Elastic constant C13 and elastic constant C11 of crystals that contain silver

The table lists the elastic constant C13 and elastic constant C11 of 9 crystals that contain silver, as calculated with MACE-MPA-0 in MACE 0.3.16.

<table>
<tr><th>crystal</th><th>structure</th><th>C13 (GPa)</th><th>C11 (GPa)</th></tr>
<tr><td>Co3Ag3Sn2</td><td>R3m</td><td>66</td><td>129.47</td></tr>
<tr><td>CuAgIrMo</td><td>P3m1</td><td>91</td><td>258.04</td></tr>
<tr><td>Y2AgAuO4</td><td>P-6m2</td><td>74</td><td>158.44</td></tr>
<tr><td>CaAg4Bi2</td><td>R-3m</td><td>26</td><td>76.75</td></tr>
<tr><td>Ag4Mo</td><td>I4/m</td><td>87</td><td>135.86</td></tr>
<tr><td>TiAlAgTe4</td><td>I-4</td><td>17</td><td>18.67</td></tr>
<tr><td>InNi3CuAg</td><td>P3m1</td><td>74</td><td>220.43</td></tr>
<tr><td>Rb2KCr2AgO8</td><td>P-3m1</td><td>14</td><td>34.06</td></tr>
<tr><td>Ag3Au3Sn2</td><td>P-6m2</td><td>68</td><td>85.90</td></tr>
</table>

In general, the elastic constant C11 is higher where the elastic constant C13 is higher. An exception is found for Ag4Mo and InNi3CuAg: the elastic constant C13 of Ag4Mo is higher (87 GPa against 74 GPa), yet its elastic constant C11 is lower (135.86 GPa against 220.43 GPa). The highest elastic constant C11 in the table is found for CuAgIrMo (258.04 GPa), the lowest for TiAlAgTe4 (18.67 GPa).